Calculations with r2SCAN in VASP gave the volume per atom, maximum zone-centre phonon frequency without LO shift and minimum optical phonon frequency of 8 crystals of space group P4/mmm that contain tellurium, which are listed here.

| crystal | volume per atom (Å³) | max. phonon at Γ, no LO shift (cm⁻¹) | min. optical phonon at Γ (cm⁻¹) |
|---|---|---|---|
| Pb2TeSe | 32.121 | 78.3 | −49.2 |
| InSnTe2 | 31.324 | 97.0 | 35.2 |
| CdSnTe2 | 29.995 | 99.4 | 23.2 |
| Sn2TeSe | 29.919 | 71.3 | −78.1 |
| Hg2TeS | 24.964 | 170.3 | −31.3 |
| Ge2TeSe | 24.488 | 90.2 | −128.0 |
| Al2TeS | 21.454 | 288.8 | −211.5 |
| TiPbTeO2 | 18.535 | 345.8 | −440.1 |

Crystals with a larger volume per atom tend to have a higher minimum optical phonon frequency. Pb2TeSe and CdSnTe2 run against this tendency: Pb2TeSe has the larger volume per atom (32.121 Å³ against 29.995 Å³), yet its minimum optical phonon frequency is lower (−49.2 cm⁻¹ against 23.2 cm⁻¹). The volume per atom ranges from 18.535 Å³ for TiPbTeO2 to 32.121 Å³ for Pb2TeSe. Negative entries in the phonon frequency table denote imaginary frequencies. Where they occur, the structure is not stable in the given form.